**Results for crystals that contain tellurium: band gaps**

For 17 crystals that contain tellurium, band gaps were calculated with PBE0@PBE using GPAW 26.7.0. The results are given below. Structures used here come from an earlier relaxation with PBEsol. Mean atomic masses are derived from the formulas, not from the calculations.

```
crystal,band gap (eV),mean atomic mass (u)
Ba2CaTeO6 (Fm-3m),5.84,54
GeSnTeS (P4mm),0.71,88
KLaTe2 (R-3m),2.85,108
Sr2TeSe (P4/mmm),3.33,95
MgZnTeSe (R3m),3.17,74
CdPbTe2O6 (Pm),3.29,67
K8Te3Se (Pm-3m),3.56,65
Be4TeS3 (P-43m),3.25,32
Zn4TeS3 (P3m1),1.87,61
Li2ZrTeO6 (R3),5.50,33
GaTlTeSe (P4/mbm),1.43,120
Zn5CdTe2S4 (Cm),2.31,69
Ba4Te3S (Pm-3m),2.99,121
Cs2TeI3Cl3 (R3m),3.17,98
Sr2ZnTeO6 (C2/m),3.95,46
KPTeH2O3 (Cm),4.82,31
LiBiTeSe (Pmn2_1),1.81,106
```

The band gap ranges from 0.71 eV for GeSnTeS to 5.84 eV for Ba2CaTeO6. The data show a tendency for band gap to decrease as mean atomic mass increases: entries with a higher mean atomic mass mostly have a smaller band gap.

Compared with Zn4TeS3, Sr2TeSe has a higher mean atomic mass (95 u against 61 u) but a larger band gap (3.33 eV against 1.87 eV), contrary to the tendency. The mean band gap is 4.68 eV among the 5 crystals that contain oxygen and 2.54 eV among the rest.